This table covers 11 crystals of space group I-4. Its columns give the density, volume per atom and formation energy. The numbers come from MACE-MPA-0 calculations run in MACE. The column with the mean atomic mass needs no calculation. You can get it from the formula alone.

```
crystal	density (g/cm³)	mean atomic mass (u)	volume per atom (Å³)	formation energy (eV/atom)
MgSi2GeP4	2.68	34.6	21.5	-0.1709
Zn4SiGeO8	4.75	35.0	12.2	-1.9362
Cu4SiSnO8	5.02	37.8	12.5	-1.1981
ZrHfSiGeO8	6.62	41.5	10.4	-2.9832
HfSiGeSnO8	7.07	43.8	10.3	-2.4720
ZrHfSiGeS8	4.56	52.2	19.0	-0.8581
Al2HgS4	3.88	54.7	23.4	-0.8292
LaScTa2O8	7.25	56.1	12.9	-3.3022
AlPSe4	3.69	62.3	28.1	-0.3820
ZrHfTa2O8	9.17	63.3	11.5	-3.0944
ZrHfSiGeSe8	6.03	83.5	23.0	-0.6483
```

The density is highest for ZrHfTa2O8. Its value is 9.17 g/cm³. The density is lowest for MgSi2GeP4. Its value is 2.68 g/cm³. Now compare the formation energy with the density. Crystals with a higher formation energy mostly have a lower density. This is a tendency, not a strict rule. Here is one exception. The formation energy of ZrHfSiGeSe8 is −0.6483 eV/atom, and that of Zn4SiGeO8 is −1.9362 eV/atom. So ZrHfSiGeSe8 has the higher formation energy. But the density of ZrHfSiGeSe8 is higher: 6.03 g/cm³, compared with 4.75 g/cm³ for Zn4SiGeO8.